**Films with (110) faces and their surface energy relative to the bulk and H2, electron affinity and minimum direct gap**

All entries are calculated values: the surface energy relative to the bulk and H2, electron affinity and minimum direct gap of 6 films with (110) faces, computed with LDA using CP2K.

\begin{tabular}{lrrrrr}
\hline
crystal & crystal structure & film & surface energy against bulk and H2 (J/m²) & electron affinity (eV) & minimum direct gap (eV) \\
\hline
GeSn(110) & zinc blende & 4.3 Å, H-capped & 0.24 & 3.019 & 2.01 \\
Sn(110) & diamond & 7.1 Å, H-capped & 0.34 & 3.738 & 1.22 \\
SiGe(110) & zinc blende & 15.7 Å, H-capped & 0.06 & 3.420 & 0.82 \\
Ge(110) & Ia-3 & 4.9 Å, H-capped & 0.05 & 2.995 & 1.67 \\
Si(110) & diamond & 5.8 Å, H-capped & -0.02 & 3.374 & 1.46 \\
SiGe2Sn(110) & I-42d & 4.2 Å, H-capped & 0.15 & 2.754 & 2.09 \\
\hline
\end{tabular}

The largest minimum direct gap in the table belongs to SiGe2Sn(110) (2.09 eV), the smallest minimum direct gap to SiGe(110) (0.82 eV). Electron affinity and minimum direct gap are negatively correlated in this set: crystals whose electron affinity is larger mostly have a smaller minimum direct gap.

The trend does not hold for GeSn(110) and Ge(110). Although the electron affinity of GeSn(110), 3.019 eV, is larger than that of Ge(110), 2.995 eV, the minimum direct gap of GeSn(110) (2.01 eV) is larger than that of Ge(110) (1.67 eV). The mean minimum direct gap is 1.77 eV for the 3 crystals that contain tin and 1.32 eV for all other crystals in the table.